Below you'll find mean nearest-neighbour distance and density for 8 crystals that contain phosphorus. These are calculated values (LDA, run in CP2K 2026.2). The mean atomic mass column comes straight from the formula, not from the calculations.

| crystal | structure | mean nearest-neighbour distance (Å) | mean atomic mass (u) | density (g/cm³) |
|---|---|---|---|---|
| AlIn3PN3 | P3m1 | 2.10 | 56 | 5.8 |
| Al2GaSbP2 | P3m1 | 2.39 | 51 | 3.8 |
| CoPO3 | P4mm | 1.84 | 28 | 4.8 |
| Al4GaP5 | R3m | 2.35 | 33 | 2.8 |
| GaInAsP | Pmn2_1 | 2.43 | 73 | 5.2 |
| CrP | Pnma | 2.26 | 41 | 6.0 |
| Ga5InSb3P3 | Cm | 2.43 | 77 | 5.2 |
| Al2PN | R3m | 2.01 | 25 | 2.8 |

Crystals with a larger mean nearest-neighbour distance mostly have a higher mean atomic mass as well, though not in every case. Al4GaP5 doesn't fit that tendency. Its mean nearest-neighbour distance is larger than that of AlIn3PN3 (2.35 Å against 2.10 Å), yet its mean atomic mass is lower (33 u against 56 u).